Table of minimum optical phonon frequency, shear modulus and transverse speed of sound for crystals of space group P2

For 11 crystals of space group P2, I ran SevenNet-0 calculations in SevenNet and collected the minimum optical phonon frequency, shear modulus and transverse speed of sound in the table below.

```
crystal     min. optical phonon at Γ (cm⁻¹)  shear modulus (GPa)  transverse speed of sound (km/s)
Hf2TiSnO8                               106                 72.8                               3.1
GeCO4                                    71                 46.9                               3.5
SnCO4                                    30                 25.8                               2.3
SiCO4                                    90                 67.0                               4.8
NiCu2Ag                                  49                 32.2                               1.9
MgCdW2O8                                 83                 45.0                               2.5
W5Mo3                                    58                 24.3                               1.3
CdCuW2O8                                 66                 29.7                               2.0
Zr3HfO8                                 105                 62.3                               3.2
ScCuW2O8                                 73                 35.5                               2.2
HfTiMo2Si8                               72                 52.8                               2.9
```

- There is a tendency for the minimum optical phonon frequency to be higher where the shear modulus is higher.
- An exception to this is GeCO4 compared with ScCuW2O8. Its shear modulus is higher (46.9 GPa against 35.5 GPa), and still its minimum optical phonon frequency (71 cm⁻¹) is lower than that of ScCuW2O8 (73 cm⁻¹).
- Replacing one element by the next one down its group decreases the shear modulus at each step: SiCO4 67.0 GPa, GeCO4 46.9 GPa, SnCO4 25.8 GPa.